Listed below are 14 films with (010) faces with their minimum direct gap and mean nearest-neighbour distance, calculated in VASP at the PBE level.

```
crystal          crystal structure    film  minimum direct gap (eV)  mean nearest-neighbour distance (Å)
GaIn4Sb5(010)                   Cm   7.0 Å                     0.54                                2.800
ZnBi(010)                     Pbca   4.1 Å                     1.05                                2.642
Li2AgBr3(010)                 C2/m  12.0 Å                     2.63                                2.627
Al3SbAs2(010)                 Imm2  12.5 Å                     1.14                                2.509
Ga4SbAs2P(010)                  Cm  10.3 Å                     0.78                                2.449
CuAgGeSe3(010)                  Cm   4.1 Å                     0.93                                2.376
Al2Ga2AsP3(010)                 Cm   5.9 Å                     1.10                                2.365
GaAlP2(010)                 Pmc2_1   6.7 Å                     1.86                                2.317
YScN2(010)                    C2/m   6.7 Å                     1.09                                2.131
Mg2ZnO3(010)                  Immm   4.3 Å                     2.25                                2.122
HfSnO4(010)                   Cmmm  13.8 Å                     1.77                                2.034
ZrHf3O8(010)                  Immm  10.3 Å                     2.67                                2.026
CaTi2O5(010)                  Pmmn  17.6 Å                     3.12                                1.889
Nb2O5(010)                    Pmmn  13.0 Å                     2.28                                1.865
```

Of all entries, GaIn4Sb5(010) has the largest mean nearest-neighbour distance (2.800 Å) and Nb2O5(010) the smallest mean nearest-neighbour distance (1.865 Å). In most cases, a larger mean nearest-neighbour distance goes with a smaller minimum direct gap.

Li2AgBr3(010) and YScN2(010) depart from this tendency. The mean nearest-neighbour distance of Li2AgBr3(010) is larger (2.627 Å against 2.131 Å), but its minimum direct gap is larger (2.63 eV against 1.09 eV). The mean nearest-neighbour distance of ZnBi(010), 2.642 Å, is close to that of Li2AgBr3(010), 2.627 Å. Their minimum direct gaps differ clearly: 1.05 eV against 2.63 eV.